Properties of films with (001) faces: density of states near the Fermi level and surface energy

The table below gives the density of states near the Fermi level and surface energy of 9 films with (001) faces, all calculated with PBE in GPAW.

| crystal | crystal structure | film | DOS within 0.2 eV of the Fermi level (states/eV per atom) | surface energy (J/m²) |
|---|---|---|---|---|
| InTe(001) | rock salt | 9.4 Å | 0.43 | 0.19 |
| YAs(001) | rock salt | 17.5 Å | 0.09 | 0.65 |
| Hf5Te4(001) | I4/m | 5.7 Å | 0.79 | 1.02 |
| CaC2(001) | Cmcm | 7.1 Å | 0.24 | 1.08 |
| Ti5Te4(001) | I4/m | 7.4 Å | 1.42 | 1.09 |
| HfTiSi4(001) | P2/c | 6.1 Å | 0.68 | 1.76 |
| Pt(001) | fcc | 4.0 Å | 1.96 | 1.86 |
| Rh(001) | fcc | 17.2 Å | 1.49 | 2.33 |
| FeB(001) | Cmcm | 7.4 Å | 0.81 | 3.04 |

In this table the highest surface energy belongs to FeB(001) (3.04 J/m²) and the lowest to InTe(001) (0.19 J/m²). Crystals with a higher surface energy tend to have a higher density of states near the Fermi level as well, although the relation is not strict.

One exception is FeB(001): its surface energy of 3.04 J/m² is higher than the 1.86 J/m² of Pt(001), but its density of states near the Fermi level, 0.81 states/eV per atom, is lower than that of Pt(001), 1.96 states/eV per atom. Splitting the table gives a mean surface energy of 0.77 J/m² for the 3 crystals that contain tellurium and of 1.79 J/m² for all others.